# Films that contain arsenic: band gap and surface energy

Each row of the table is one of 17 films that contain arsenic. The columns give the band gap and surface energy from PBEsol calculations. VASP was used for all of them.

```
crystal             crystal structure    film  band gap (eV)  surface energy (J/m²)
GaInAsN(11-20)                   P3m1   3.8 Å            1.8                   0.50
AlIn4As5(100)                   I-4m2   4.3 Å            1.4                   0.50
BeGeAs2(11-20)                   P3m1   3.8 Å            1.4                   0.64
Ca2Si2As3Br3(010)                  Cm   6.2 Å            1.4                   0.04
Al2SbAs(11-20)                   P3m1   8.4 Å            1.3                   0.56
Cd2AsBr(11-20)                   P3m1   6.7 Å            1.1                   0.21
Ga2In2SbAs3(11-20)                R3m   8.5 Å            0.9                   0.53
Ga3In2As5(100)                     C2  18.5 Å            0.8                   0.82
Si2As2O(010)                   Cmc2_1  12.6 Å            0.5                   0.66
In3As2N(11-20)                   P3m1   6.0 Å            0.4                   0.47
Al4AsP3(11-20)                    R3m   5.9 Å            0.3                   0.99
AlGa2As3(100)                    Imm2   6.0 Å            0.2                   0.78
BSi2As(110)                     I-42d   9.0 Å            0.0                   1.64
Hf3As2S3(10-10)                 P-62m  18.5 Å            0.0                   1.58
WAs(110)                       I4_1md   5.9 Å            0.0                   1.50
TiRhAs(110)              half-Heusler   6.2 Å            0.0                   1.95
ScVAlAs(100)                   Pmn2_1   5.6 Å            0.0                   1.30
```

A larger band gap usually means a lower surface energy in this table. The link is a tendency, not an exact one. An exception appears with BeGeAs2(11-20) and In3As2N(11-20). Of the two, BeGeAs2(11-20) has the larger band gap: 1.4 eV versus 0.4 eV. Its surface energy, however, is higher: 0.64 J/m² versus 0.47 J/m². GaInAsN(11-20) and Cd2AsBr(11-20) give another counterexample. Here GaInAsN(11-20) has a larger band gap than Cd2AsBr(11-20), at 1.8 eV versus 1.1 eV. But the surface energy of GaInAsN(11-20) is higher, at 0.50 J/m² versus 0.21 J/m². TiRhAs(110) has the highest surface energy here, 1.95 J/m². Ca2Si2As3Br3(010) has the lowest, 0.04 J/m².